Band gap and volume per atom of crystals of space group P-43m that contain chlorine

Below are band gap and volume per atom for 11 crystals of space group P-43m that contain chlorine. They come from calculations with PBEsol, carried out in VASP.

| crystal | band gap (eV) | volume per atom (Å³) |
|---|---|---|
| Cs4NCl | 0.00 | 61.54 |
| Eu4ClF7 | 0.00 | 17.19 |
| Cu3AgCl4 | 0.42 | 20.10 |
| Cu4Br3Cl | 0.47 | 20.98 |
| Cu4BrCl3 | 0.53 | 19.33 |
| Cu4NCl | 0.87 | 15.79 |
| Cu4I3Cl | 0.90 | 24.27 |
| Sr4Cl7F | 4.90 | 26.26 |
| Na3LiCl4 | 4.94 | 26.82 |
| Ca4Cl5F3 | 5.10 | 20.55 |
| Ca4ClF7 | 5.65 | 14.75 |

Among the 5 crystals that contain copper, the mean band gap is 0.64 eV, compared with 3.43 eV for the remaining ones. There is no clear link between band gap and volume per atom in this set.

As is usual for PBEsol, the calculated band gaps are likely to be smaller than measured ones.